Calculated net spin moment per atom and mean nearest-neighbour distance for crystals of four elements

The values in this table were calculated, not taken from elsewhere: net spin moment per atom and mean nearest-neighbour distance for 11 crystals of four elements, from PBEsol runs in VASP. Some of these crystals exist only on paper, and calculations like these did not tell whether all of them can be made.

| crystal | structure | net moment per atom (μB) | mean nearest-neighbour distance (Å) |
|---|---|---|---|
| TaFeSe2O2 | Cmmm | 0.00 | 2.16 |
| La4CuPtO8 | Cmmm | 0.02 | 2.20 |
| Zr4HfVN6 | Pm | 0.07 | 2.21 |
| Al2Ni2Cu3Pt3 | Pm | 0.07 | 2.53 |
| CeZn2In3Rh | P-4m2 | 0.08 | 2.79 |
| ZnCuSn2O6 | R3 | 0.10 | 2.02 |
| MnNiC2O6 | R-3 | 0.30 | 1.46 |
| Sr2LaRuO6 | R-3 | 0.30 | 2.11 |
| MnCr4FeB4 | P4/m | 0.30 | 2.02 |
| Mn2Al4CoAu | Pmmm | 0.52 | 2.55 |
| Ta2VMn3Sn2 | Amm2 | 0.59 | 2.63 |

In terms of net spin moment per atom, Ta2VMn3Sn2 was at the top with 0.59 μB and TaFeSe2O2 at the bottom with 0.00 μB. Plotting the net spin moment per atom against the mean nearest-neighbour distance for these crystals gave no clear pattern. A close pair in mean nearest-neighbour distance was Al2Ni2Cu3Pt3 and Mn2Al4CoAu, at 2.53 Å and 2.55 Å. Their net spin moment per atom was not close at all: 0.07 μB and 0.52 μB. The 4 crystals that contain manganese had a mean net spin moment per atom of 0.43 μB, against 0.09 μB for the rest.